### Crystals that contain gallium: minimum direct gaps

For 7 crystals that contain gallium, the table reports the minimum direct gaps, computed at the r2SCAN level in GPAW 26.7.0. Structural relaxation was carried out separately, with PBE, before the properties were computed. The mean atomic mass is not a calculated result. It follows directly from the chemical formula.

```
crystal,minimum direct gap (eV),mean atomic mass (u)
GaTlTeS (Pm),0.59,108
Al2GaInSb4 (P-42m),0.68,91
VGaC2 (R3m),1.57,36
Ga4AsP3 (P-43m),1.59,56
Al2GaAs3 (I-4m2),1.60,58
YGaN2 (Cm),1.65,47
AlGa3O6 (R3),3.86,33
```

The minimum direct gap ranges from 0.59 eV for GaTlTeS to 3.86 eV for AlGa3O6. Crystals with a larger minimum direct gap tend to have a lower mean atomic mass, although the relation is not strict. One case that departs from this is Al2GaAs3, whose minimum direct gap of 1.60 eV exceeds the 1.57 eV of VGaC2, while its mean atomic mass of 58 u is higher than the 36 u of VGaC2.